Crystals that contain beryllium and their computed band gaps

Below are band gaps of 11 crystals that contain beryllium. They come from DD-r2SCANH calculations run in VASP 6.6.1. All structures come from an earlier relaxation with r2SCAN. The mean atomic mass is not a result of the calculations. It follows from the formula.

```
crystal,mean atomic mass (u),band gap (eV)
BeO (zinc blende),12.5,10.789
BeS (zinc blende),20.5,4.772
NaBeP (P6_3/mmc),21.0,2.488
ZnBeO2 (I-42d),26.6,5.780
CsBe4P3 (P4/mmm),32.7,1.736
ZnBeS2 (I-42d),34.6,4.619
NaBeAs (P6_3/mmc),35.6,2.263
BeSe (zinc blende),44.0,4.085
NaBeSb (P6_3/mmc),51.3,1.636
ZnBeSe2 (I-42d),58.1,3.986
NaBeBi (P6_3/mmc),80.3,1.414
```

- Of all entries, BeO has the largest band gap (10.789 eV). NaBeBi has the smallest (1.414 eV).
- Crystals with a higher mean atomic mass mostly have a smaller band gap.
- The tendency does not hold for ZnBeS2 and NaBeP. ZnBeS2 has a higher mean atomic mass (34.6 u vs. 21.0 u). Its band gap is nonetheless larger (4.619 eV vs. 2.488 eV).
- BeSe and CsBe4P3 are another exception. BeSe has the higher mean atomic mass, at 44.0 u against 32.7 u. Yet its band gap is larger, at 4.085 eV against 1.736 eV.